Calculations with PBE in GPAW provided the effective hole mass and formation energy of 14 crystals that contain chlorine, which are summarized in the table below.

| crystal | hole mass (mₑ) | formation energy (eV/atom) |
|---|---|---|
| Cs2Sn2Br3Cl3 (P-4m2) | 0.1 | −1.4099 |
| Cs2Au2Br3Cl3 (Fmm2) | 0.3 | −1.0384 |
| Tl3Br2Cl (P-6m2) | 0.4 | −0.9521 |
| Cs2GaTlCl3F3 (R3m) | 1.1 | −1.7541 |
| Na3BrCl2 (P-6m2) | 1.2 | −1.7415 |
| LiCl (rock salt) | 1.2 | −1.8541 |
| KHfAsCl2 (P-6m2) | 1.7 | −1.3496 |
| Cs3Tl2Cl5 (P4/mmm) | 2.2 | −1.5655 |
| Ag2SnCl6 (P4/mnc) | 2.5 | −0.7390 |
| Rb4PbCl6 (R-3c) | 3.3 | −1.7943 |
| CoH4BrClO2 (Cm) | 3.6 | −0.8370 |
| Cs3Rb5Pb2Cl12 (R32) | 3.7 | −1.8096 |
| CsRbCl2O6 (R3m) | 4.7 | −0.7090 |
| NaZr2CoCl11 (C2/m) | 7.2 | −1.5120 |

Among these crystals, NaZr2CoCl11 has the largest effective hole mass (7.2 mₑ), while Cs2Sn2Br3Cl3 has the smallest (0.1 mₑ). Comparing the effective hole mass with the formation energy across the table reveals no consistent pattern. If the table is split into the 5 crystals that contain bromine and the remainder, the mean effective hole mass is 1.1 mₑ in the first group and 3.1 mₑ in the second.